**Densities of states near the Fermi level of crystals of space group P3m1**

This table contains calculated values of densities of states near the Fermi level for 7 crystals of space group P3m1. The calculations used r2SCAN and were carried out in GPAW 26.7.0. Prior to these calculations, all structures were relaxed with rev-vdW-DF2. Mean atomic masses are obtained from the formulas, not from the calculations.

<table>
<tr><th>crystal</th><th>DOS within 0.2 eV of the Fermi level (states/eV per atom)</th><th>mean atomic mass (u)</th></tr>
<tr><td>CuGeSb2S5</td><td>0.46</td><td>60.0</td></tr>
<tr><td>Ge3Se5S</td><td>0.15</td><td>71.6</td></tr>
<tr><td>NbWSe2S2</td><td>0.45</td><td>83.1</td></tr>
<tr><td>CuGeSb2Se5</td><td>0.44</td><td>86.1</td></tr>
<tr><td>NbWSe3S</td><td>0.48</td><td>91.0</td></tr>
<tr><td>CuGeSb2Te5</td><td>0.44</td><td>113.1</td></tr>
<tr><td>Ge2Pb5C3</td><td>0.26</td><td>121.7</td></tr>
</table>

The largest value of density of states near the Fermi level is found for NbWSe3S, the smallest for Ge3Se5S. The two values are 0.48 states/eV per atom and 0.15 states/eV per atom. In this set of crystals, density of states near the Fermi level shows no clear dependence on mean atomic mass. Splitting the table into the 3 crystals that contain antimony and the remainder gives mean densities of states near the Fermi level of 0.45 states/eV per atom and 0.34 states/eV per atom, respectively.